**Table of calculated volume per atom, bulk modulus and density for crystals that contain magnesium**

For 8 crystals that contain magnesium, the volume per atom, bulk modulus and density were calculated with MACE-MPA-0. The calculations were performed with MACE, and the results are collected in the table.

| crystal | structure | volume per atom (Å³) | bulk modulus (GPa) | density (g/cm³) |
|---|---|---|---|---|
| MgGa2In2CdO8 | Cm | 12.722 | 138.3 | 5.91 |
| MgZnO2 | R3m | 12.296 | 121.4 | 4.11 |
| Mg2ZnCdCu2O6 | Cm | 12.832 | 109.6 | 4.85 |
| MgZn4O5 | I-4 | 12.362 | 126.5 | 4.91 |
| Mg2ZnCdO4 | P4mm | 11.104 | 120.3 | 5.43 |
| MgIr2O4 | spinel | 11.742 | 137.1 | 9.55 |
| Mg5ZnSe6 | P4/mmm | 20.586 | 62.5 | 4.44 |
| La2MgZrO6 | P2_1/c | 13.632 | 135.1 | 5.96 |

The bulk modulus is highest for MgGa2In2CdO8 (138.3 GPa) and lowest for Mg5ZnSe6 (62.5 GPa). Where the bulk modulus is higher, the density is mostly higher too. An exception to this trend is MgZnO2: its bulk modulus is higher than that of Mg2ZnCdCu2O6 (121.4 GPa vs 109.6 GPa), yet its density is lower (4.11 g/cm³ vs 4.85 g/cm³). MgIr2O4 and La2MgZrO6 have nearly the same bulk modulus (137.1 GPa and 135.1 GPa), but their densities differ clearly (9.55 g/cm³ and 5.96 g/cm³).